### Computed Fermi velocity and density of states near the Fermi level for crystals with the rock-salt structure that contain sulfur

The table below lists the Fermi velocity and density of states near the Fermi level of 7 crystals with the rock-salt structure that contain sulfur, calculated with LDA in Elk. The crystal structures used in these calculations had previously been relaxed with PBEsol.

| crystal | mean Fermi velocity (×10⁵ m/s) | DOS within 0.2 eV of the Fermi level (states/eV per atom) |
|---|---|---|
| YS | 9.01 | 0.44 |
| LaS | 6.96 | 0.57 |
| LuS | 9.64 | 0.41 |
| MnS | 5.46 | 0.70 |
| ZrS | 8.26 | 0.62 |
| CeS | 1.08 | 2.74 |
| ScS | 7.46 | 0.51 |

The table shows a tendency for the Fermi velocity to be lower in crystals whose density of states near the Fermi level is higher. The comparison of ZrS with LaS departs from the trend: the density of states near the Fermi level is 0.62 states/eV per atom for ZrS and 0.57 states/eV per atom for LaS, but the Fermi velocity is 8.26 ×10⁵ m/s and 6.96 ×10⁵ m/s, so ZrS has the higher value. The highest Fermi velocity in the table belongs to LuS (9.64 ×10⁵ m/s), the lowest to CeS (1.08 ×10⁵ m/s). The series ScS 7.46 ×10⁵ m/s, YS 9.01 ×10⁵ m/s, LaS 6.96 ×10⁵ m/s differs in only one element, taken from successive rows of the same group. The Fermi velocity shows no steady trend along it.